Below are the elastic constant C12, elastic constant C44, minimum optical phonon frequency and lattice parameter a of 13 crystals with the Heusler structure that contain molybdenum. All values were calculated with PET-OMat-S using UPET 0.3.1.

<table>
<tr><th>crystal</th><th>C12 (GPa)</th><th>C44 (GPa)</th><th>min. optical phonon at Γ (cm⁻¹)</th><th>a (Å)</th></tr>
<tr><td>AlCo2Mo</td><td>173.0</td><td>109</td><td>185</td><td>5.885</td></tr>
<tr><td>NbWMo2</td><td>157.4</td><td>87</td><td>180</td><td>6.403</td></tr>
<tr><td>Ti2CuMo</td><td>111.7</td><td>59</td><td>179</td><td>6.227</td></tr>
<tr><td>AlRu2Mo</td><td>206.8</td><td>99</td><td>172</td><td>6.109</td></tr>
<tr><td>Mn2MoSi</td><td>188.3</td><td>99</td><td>169</td><td>5.780</td></tr>
<tr><td>Ni2CuMo</td><td>216.2</td><td>114</td><td>168</td><td>5.812</td></tr>
<tr><td>TiCo2Mo</td><td>164.9</td><td>77</td><td>167</td><td>5.996</td></tr>
<tr><td>Ti2RuMo</td><td>127.7</td><td>42</td><td>166</td><td>6.240</td></tr>
<tr><td>Ta2CoMo</td><td>145.9</td><td>85</td><td>145</td><td>6.306</td></tr>
<tr><td>Co2MoGe</td><td>259.8</td><td>53</td><td>103</td><td>5.882</td></tr>
<tr><td>Ta2GaMo</td><td>202.4</td><td>75</td><td>93</td><td>6.456</td></tr>
<tr><td>Ta2InMo</td><td>193.9</td><td>32</td><td>85</td><td>6.631</td></tr>
<tr><td>Hf2TiMo</td><td>110.1</td><td>34</td><td>-54</td><td>6.721</td></tr>
</table>

The table shows a tendency for a higher minimum optical phonon frequency to go along with a higher elastic constant C44. NbWMo2 and Ni2CuMo go against this tendency. The minimum optical phonon frequency of NbWMo2 is higher (180 cm⁻¹ against 168 cm⁻¹), but its elastic constant C44 is lower (87 GPa against 114 GPa). A similar minimum optical phonon frequency does not imply a similar elastic constant C44: Mn2MoSi and Ti2RuMo have 169 cm⁻¹ and 166 cm⁻¹, but 99 GPa and 42 GPa. The highest minimum optical phonon frequency in the table belongs to AlCo2Mo (185 cm⁻¹), the lowest to Hf2TiMo (-54 cm⁻¹). Where the table gives a negative phonon frequency, the frequency is in fact imaginary. This means the structure is not stable in this form.